The following table gives the surface energy, electron affinity and minimum direct gap for 11 films that contain hafnium. These values come from PBEsol calculations carried out in Quantum ESPRESSO.

| crystal | crystal structure | film | surface energy (J/m²) | electron affinity (eV) | minimum direct gap (eV) |
|---|---|---|---|---|---|
| Y2HfSiO7(010) | Cm | 13.8 Å | 1.18 | 1.719 | 4.037 |
| HfO2(001) | P4_2/mnm | 9.6 Å | 1.84 | 2.040 | 4.037 |
| ZrHfO4(010) | Pmmn | 7.1 Å | 1.15 | 2.329 | 3.576 |
| Li2HfO3(010) | C2/c | 4.5 Å | 2.93 | 2.652 | 2.196 |
| Hf2N2O(101) | I4/mmm | 11.2 Å | 1.15 | 2.688 | 2.756 |
| RbHfAgTe3(010) | P2_1/m | 8.3 Å | 0.34 | 3.481 | 1.255 |
| HfGeTe4(110) | Cmc2_1 | 7.7 Å | 0.61 | 4.218 | 0.634 |
| HfTiO4(110) | I4_1/amd | 7.1 Å | 1.01 | 4.451 | 3.097 |
| BaHfTe3(100) | Pnma | 8.0 Å | 0.39 | 4.507 | 0.937 |
| HfCdAs2O8(100) | I-4m2 | 6.9 Å | 0.48 | 4.793 | 2.997 |
| HfSnO4(100) | Cmmm | 10.2 Å | 1.12 | 6.159 | 1.217 |

A larger electron affinity is, in most cases, accompanied by a lower surface energy. HfSnO4(100) departs from this trend. Its electron affinity is larger than that of RbHfAgTe3(010) (6.159 eV against 3.481 eV), yet its surface energy is higher (1.12 J/m² against 0.34 J/m²).

The 3 crystals that contain tellurium have a mean surface energy of 0.45 J/m², compared with 1.36 J/m² for the others. The highest surface energy in the set belongs to Li2HfO3(010), at 2.93 J/m², while RbHfAgTe3(010) has the lowest surface energy, at 0.34 J/m². The electron affinity of Li2HfO3(010) (2.652 eV) is close to that of Hf2N2O(101) (2.688 eV), whereas their surface energy differs clearly, 2.93 J/m² compared with 1.15 J/m².